The table gives formation energy, net spin moment per atom and volume per atom for 9 crystals of space group P3m1, calculated with PBE+U in VASP. Unlike the other columns, mean atomic mass follows from the formula alone. A calculated crystal is not necessarily one that can be made, and some of those here exist only on paper.

```
crystal      formation energy (eV/atom)  net moment per atom (μB)  mean atomic mass (u)  volume per atom (Å³)
Zn4CdNi3O8                        −1.43                     0.375                  42.4                  12.8
Zn7CdNi2O10                       −1.49                     0.005                  42.4                  12.7
MgZn7Co2O10                       −1.80                     0.300                  38.0                  12.4
YMn3AgO8                          −1.96                     0.692                  37.7                  12.1
YCr3AgO8                          −2.10                     0.462                  37.0                  12.3
YZnCr3O8                          −2.39                     0.538                  33.7                  12.0
LiYCr3O8                          −2.47                     0.462                  29.2                  11.3
BaNaVO4                           −2.74                     0.000                  39.3                  16.0
Ba2TiCrO6                         −3.05                     0.200                  47.1                  13.3
```

At the top of the range in formation energy stands Zn4CdNi3O8, with −1.43 eV/atom. At the bottom stands Ba2TiCrO6, with −3.05 eV/atom. The formation energy and the mean atomic mass appear unrelated across this table. The 4 crystals that contain zinc have a mean formation energy of −1.78 eV/atom. The others average −2.46 eV/atom.